For 9 crystals of three elements we computed the band gap, effective hole mass and effective electron mass with PBEsol in CP2K, and the results are collected in the table. We did not relax the structures with the same method. They had been relaxed with PBE before these calculations. The mean atomic mass in the table is not a result of the calculations but follows directly from the formula.

```
crystal  structure  band gap (eV)  hole mass (mₑ)  mean atomic mass (u)  electron mass (mₑ)
GaInP2      Pmc2_1          0.689           0.151                    62               0.063
GaInP2      Pca2_1          0.845           0.164                    62               0.064
Zn4HgS5      I-4m2          1.006           0.294                    62               0.120
Hf5SnN8       R-3m          1.431           0.633                    80               0.308
SiGe5N8      F-43m          1.783           0.697                    36               0.365
Ag3SbS3        R3c          0.801           0.529                    77               0.406
InAuS3        C2/c          0.460           1.944                    82               0.641
HfTiS4          Pc          0.307           0.508                    59               0.750
HfSiO4          C2          4.921           1.496                    45               0.982
```

If you compare two crystals from the table, the one with the larger effective electron mass usually also has the larger effective hole mass. Compare HfTiS4 with SiGe5N8. Although HfTiS4 has a larger effective electron mass (0.750 mₑ versus 0.365 mₑ), its effective hole mass is smaller (0.508 mₑ versus 0.697 mₑ). Sorted from the largest effective electron mass to the smallest effective electron mass, the list starts with HfSiO4 at 0.982 mₑ and ends with GaInP2 (Pmc2_1) at 0.063 mₑ.